**Mean nearest-neighbour distance and surface energy for a set of films with (010) faces**

For 10 films with (010) faces, we collect here the mean nearest-neighbour distance and surface energy as obtained from MACE-MPA-0 calculations carried out in MACE.

```
crystal         crystal structure    film  mean nearest-neighbour distance (Å)  surface energy (J/m²)
GaAlSb2(010)                   Cm   5.6 Å                                 2.81                    0.2
W2MoSi5Ge(010)                 Cm   9.1 Å                                 2.55                    1.8
HfTiSi2(010)               P2_1/m   7.4 Å                                 2.48                    1.9
HfVSi4(010)                  Amm2   5.3 Å                                 2.48                    1.8
AlGa2As3(010)                  Cm   6.0 Å                                 2.45                    0.6
Co9Cu(010)                   Amm2  18.8 Å                                 2.45                    2.7
Fe3Co(010)                   Cmmm   4.0 Å                                 2.41                    2.3
HfO2(010)                  P2_1/c  10.3 Å                                 2.04                    2.4
FeNiB2(010)                Pmn2_1  10.2 Å                                 1.93                    2.3
LuRuB4(010)                  Pbam   5.7 Å                                 1.92                    2.6
```

The surface energy ranges from 0.2 J/m² for GaAlSb2(010) to 2.7 J/m² for Co9Cu(010). Crystals with a higher surface energy tend to have a smaller mean nearest-neighbour distance. Not every pair follows this pattern. Although Co9Cu(010) has a higher surface energy than FeNiB2(010), 2.7 J/m² versus 2.3 J/m², its mean nearest-neighbour distance of 2.45 Å is larger than that of FeNiB2(010), which is 1.93 Å. The comparison of HfTiSi2(010) with AlGa2As3(010) gives a further case of this kind. With a surface energy of 1.9 J/m², HfTiSi2(010) lies above AlGa2As3(010) at 0.6 J/m², and still its mean nearest-neighbour distance (2.48 Å) is larger than that of AlGa2As3(010) (2.45 Å).